For 18 films with (100) faces, the minimum direct gap and mean nearest-neighbour distance were calculated with PBE, using VASP. The values are given in the table below.

| crystal | crystal structure | film | minimum direct gap (eV) | mean nearest-neighbour distance (Å) |
|---|---|---|---|---|
| SiO2(100) | – | 8 Å, O at the surface | 4.577 | 1.74 |
| YTaO4(100) | I-4m2 | 8.0 Å | 3.949 | 1.98 |
| Si2CN4(100) | Aea2 | 11.1 Å | 3.768 | 1.49 |
| Sr2ZrHfO6(100) | I4/m | 8.7 Å | 3.650 | 2.13 |
| LaLuO3(100) | Pnma | 12.0 Å | 3.273 | 2.20 |
| TiSnPb2O6(100) | I4/m | 5.7 Å | 2.431 | 1.99 |
| ZnGeN2(100) | Pna2_1 | 5.5 Å | 1.528 | 1.82 |
| ZnAg2SiSe4(100) | I-4 | 15.0 Å | 1.228 | 2.39 |
| HfSnO4(100) | Cmmm | 10.3 Å | 1.095 | 2.04 |
| CdHg4S5(100) | I-4m2 | 8.5 Å | 0.847 | 2.51 |
| GaIn2As2P(100) | I-4m2 | 6.3 Å | 0.823 | 2.55 |
| Al2Ga3Sb2As3(100) | I-4m2 | 8.4 Å | 0.717 | 2.52 |
| YSc4N5(100) | C2/m | 9.4 Å | 0.691 | 2.11 |
| Hg5Te3Se2(100) | Imm2 | 6.9 Å | 0.679 | 2.73 |
| InTe(100) | I4/mcm | 12.9 Å | 0.390 | 3.02 |
| Li2AgSb(100) | Cmcm | 4.0 Å | 0.279 | 2.66 |
| Ga3As2N(100) | I-4m2 | 3.8 Å | 0.237 | 2.17 |
| Sc5InN6(100) | C2/m | 14.4 Å | 0.186 | 2.18 |

- A larger minimum direct gap tends to go with a smaller mean nearest-neighbour distance in this table.
- This does not hold for GaIn2As2P(100) and Ga3As2N(100). The minimum direct gap of GaIn2As2P(100) is larger (0.823 eV against 0.237 eV), but its mean nearest-neighbour distance is larger (2.55 Å against 2.17 Å).
- ZnAg2SiSe4(100) and YSc4N5(100) constitute a further counterexample. The larger minimum direct gap is obtained for ZnAg2SiSe4(100), at 1.228 eV compared with 0.691 eV for YSc4N5(100). Nevertheless, the mean nearest-neighbour distance of ZnAg2SiSe4(100) (2.39 Å) is larger than the 2.11 Å calculated for YSc4N5(100).
- The largest minimum direct gap in the table is found for SiO2(100) (4.577 eV), the smallest for Sc5InN6(100) (0.186 eV).